The following table holds calculated values. It gives the gap between filled and empty levels, maximum shift of a host atom and defect formation energy for 10 point defects in crystals that contain scandium. The calculations used r2SCAN in VASP.

```
crystal     crystal structure                                                      defect  gap between filled and empty levels (eV)  max. shift of a host atom (Å)  defect formation energy (eV)
ScAl2N3                  Immm                            H interstitial, cell of 31 atoms                                      0.00                          0.301                           2.7
LuScNi2Sb2                R3m  Ni vacancy (next to 3 Lu, 4 Sb and 1 Sc), cell of 23 atoms                                      0.00                          0.141                           0.8
ScZnInO4                  R3m                         Sc-on-Zn antisite, cell of 28 atoms                                      0.00                          0.216                          -3.8
YSc2N3                   P2/m                   N vacancy (site 3 of 4), cell of 23 atoms                                      0.00                          0.121                           4.0
ScAl3Ga4N8                 Pm                   N vacancy (site 1 of 8), cell of 31 atoms                                      0.30                          0.133                           3.3
ScInN2                 Pmc2_1                                Sc vacancy, cell of 31 atoms                                      0.47                          0.632                          10.2
Sc3GaIn4N8               P3m1           In-on-Sc antisite (site 2 of 3), cell of 48 atoms                                      1.12                          0.130                           3.8
ScAsO4               I4_1/amd                                As vacancy, cell of 35 atoms                                      1.34                          1.671                           8.8
Sc2AlInN4                Pmm2                         Al-on-In antisite, cell of 32 atoms                                      1.62                          0.144                          -3.0
LuY2ScO6                   R3            Sc-on-Y antisite (site 1 of 2), cell of 30 atoms                                      4.73                          0.149                           0.3
```

Knowing the defect formation energy of a crystal here says little about its maximum shift of a host atom. The Sc vacancy in ScInN2 has the highest defect formation energy in the table, at 10.2 eV. The Sc-on-Zn antisite in ScZnInO4 has the lowest, at -3.8 eV. The defect energies are for neutral defects. The atoms involved are exchanged with the pure elements.